The table lists the elastic constant C13, transverse speed of sound and estimated Vickers hardness of 15 crystals of space group P3m1, all calculated with PET-MAD-S 1.6+D3(BJ) in UPET 0.3.1.

| crystal | C13 (GPa) | transverse speed of sound (km/s) | estimated Vickers hardness (GPa) |
|---|---|---|---|
| AlInSbAs | 28 | 2.3 | 3.88 |
| GaAlP2 | 37 | 3.9 | 7.46 |
| Ga3InSb4 | 23 | 2.2 | 4.09 |
| Ga2InSb3 | 24 | 2.1 | 3.93 |
| Al6As5P | 33 | 3.4 | 6.25 |
| Al3As2P | 36 | 3.6 | 6.38 |
| AlInAsP | 35 | 2.8 | 5.00 |
| Ga3As2P | 32 | 3.0 | 6.62 |
| GaAlN2 | 99 | 5.0 | 17.86 |
| GaAlAs2 | 31 | 3.0 | 6.08 |
| Al2PN | 91 | 4.8 | 9.54 |
| In3As2P | 37 | 2.2 | 3.84 |
| In6As5P | 33 | 2.2 | 4.01 |
| Ga6As5P | 28 | 2.9 | 6.43 |
| GeC | 52 | 5.0 | 22.76 |

The elastic constant C13 ranges from 23 GPa for Ga3InSb4 to 99 GPa for GaAlN2. The elastic constant C13 and the transverse speed of sound tend to rise together: a higher elastic constant C13 usually comes with a higher transverse speed of sound. The tendency does not hold for In3As2P and Ga3As2P. The elastic constant C13 of In3As2P is higher (37 GPa against 32 GPa), but its transverse speed of sound is lower (2.2 km/s against 3.0 km/s). In6As5P and Ga6As5P also break the trend. The elastic constant C13 of In6As5P is higher (33 GPa vs. 28 GPa), but its transverse speed of sound is lower (2.2 km/s vs. 2.9 km/s).